I run MACE-MPA-0 calculations in MACE for 14 crystals of space group R3, and the table shows the resulting Poisson's ratio and shear modulus.

```
crystal         Poisson's ratio  shear modulus (GPa)
Pt3RuSi3Ge                 0.43                   24
KHgAs3O6                   0.41                    4
AlGaIn2Se6                 0.39                   14
GaIn3S6                    0.37                   21
Pd4Se5S3                   0.36                   22
LuTaPb2O6                  0.35                   36
NaTaNbAgO6                 0.33                   29
LaYAl2O6                   0.31                   66
Mg2Zn2Ge3SnO12             0.31                   68
MgTiGeSnO6                 0.31                   51
Co3IrSi4                   0.30                  115
BaSc2SnO6                  0.30                   58
LaYCr2O6                   0.30                   77
Ru8SiGe7                   0.28                   90
```

Ru8SiGe7 has the lowest Poisson's ratio, 0.28, and Pt3RuSi3Ge the highest, 0.43. As a rule, though not a strict one, a crystal with a higher Poisson's ratio has a lower shear modulus. Pt3RuSi3Ge and AlGaIn2Se6 go against this: Pt3RuSi3Ge has the higher Poisson's ratio (0.43 against 0.39), yet its shear modulus is higher, 24 GPa against 14 GPa. Mg2Zn2Ge3SnO12 and BaSc2SnO6 break the trend too: Mg2Zn2Ge3SnO12 has the higher Poisson's ratio (0.31 against 0.30), yet its shear modulus of 68 GPa is higher than the 58 GPa of BaSc2SnO6.